# Crystals that contain copper: volume per atom and density of states near the Fermi level

Using GPAW at the PBE level, we have calculated the volume per atom and density of states near the Fermi level of 14 crystals that contain copper, and the table below sets them side by side.

| crystal | volume per atom (Å³) | DOS within 0.2 eV of the Fermi level (states/eV per atom) |
|---|---|---|
| NiCu2Ir (Pmm2) | 12.50 | 1.21 |
| FeCuSe2 (P3m1) | 21.71 | 1.03 |
| AlCuRu (I4mm) | 13.35 | 1.01 |
| Co2Cu4PdPt (P4mm) | 12.76 | 0.73 |
| YCu4Au (F-43m) | 15.29 | 0.57 |
| CuSnP2 (I-42d) | 21.71 | 0.53 |
| CuAgPtSn (F-43m) | 16.81 | 0.35 |
| CuSbTe2 (R-3m) | 25.85 | 0.34 |
| Al5Cu3 (Pmm2) | 14.50 | 0.34 |
| InCuAu (Cmcm) | 17.65 | 0.28 |
| AlCu (Cmmm) | 13.96 | 0.27 |
| InCuAg (P3m1) | 17.67 | 0.27 |
| AlCuAg2 (P3m1) | 15.89 | 0.21 |
| LiCuSi2B2 (P-3m1) | 12.55 | 0.16 |

Of the crystals in the table, CuSbTe2 has the largest volume per atom, 25.85 Å³, and NiCu2Ir the smallest, 12.50 Å³. In this table, the volume per atom and the density of states near the Fermi level show no clear relation to each other. Compare Co2Cu4PdPt with LiCuSi2B2: their volume per atom is almost the same, 12.76 Å³ against 12.55 Å³, while their density of states near the Fermi level stands well apart, 0.73 states/eV per atom against 0.16 states/eV per atom. We should keep in mind that such calculations say nothing about whether every one of these crystals can be made. Some of them are known only on paper.